Minimum direct gap, electron affinity and ionisation energy for a set of films with (100) faces

What follows is a table of 10 films with (100) faces with their minimum direct gap, electron affinity and ionisation energy, each value calculated with PW91 in SIESTA 5.4.2. The geometries come from an earlier relaxation with PBE, not from these calculations.

\begin{tabular}{lrrrrr}
\hline
crystal & crystal structure & film & minimum direct gap (eV) & electron affinity (eV) & ionisation energy (eV) \\
\hline
HfGeO4(100) & Cmmm & 9.9 Å & 0.417 & 7.205 & 7.622 \\
Si2PbC3(100) & Imm2 & 6.5 Å & 0.589 & 4.679 & 4.942 \\
BaLi2Si(100) & Pmmn & 4.7 Å & 0.850 & 1.283 & 1.723 \\
GaTlTeSe(100) & P4/mbm & 4.2 Å & 1.054 & 4.362 & 5.317 \\
Ga2InN3(100) & Cmc2\_1 & 5.0 Å & 1.125 & 4.747 & 5.871 \\
GaCuS2(100) & Pmn2\_1 & 3.8 Å & 1.333 & 3.962 & 5.295 \\
SiGe2(100) & Pmn2\_1 & 6.0 Å, H-capped & 1.649 & 3.150 & 4.745 \\
Mg5ZnO6(100) & C2/m & 13.6 Å & 1.778 & 2.411 & 4.189 \\
Ga2O3(100) & C2/m & 18.2 Å & 1.885 & 5.192 & 7.068 \\
LaAlO3(100) & I4/mcm & 10.8 Å & 3.734 & 2.410 & 6.144 \\
\hline
\end{tabular}

The highest ionisation energy belongs to HfGeO4(100) and the lowest ionisation energy belongs to BaLi2Si(100), with values of 7.622 eV and 1.723 eV. The electron affinity follows the ionisation energy fairly well, in the sense that crystals whose ionisation energy is higher mostly have a larger electron affinity too.

Not every pair fits, though. LaAlO3(100) has an ionisation energy of 6.144 eV and Si2PbC3(100) one of 4.942 eV, so LaAlO3(100) is the one with the higher ionisation energy, and still its electron affinity of 2.410 eV is smaller than the 4.679 eV of Si2PbC3(100). If you separate out the 3 crystals that contain silicon, their mean ionisation energy is 3.803 eV, against 5.929 eV for the remaining ones.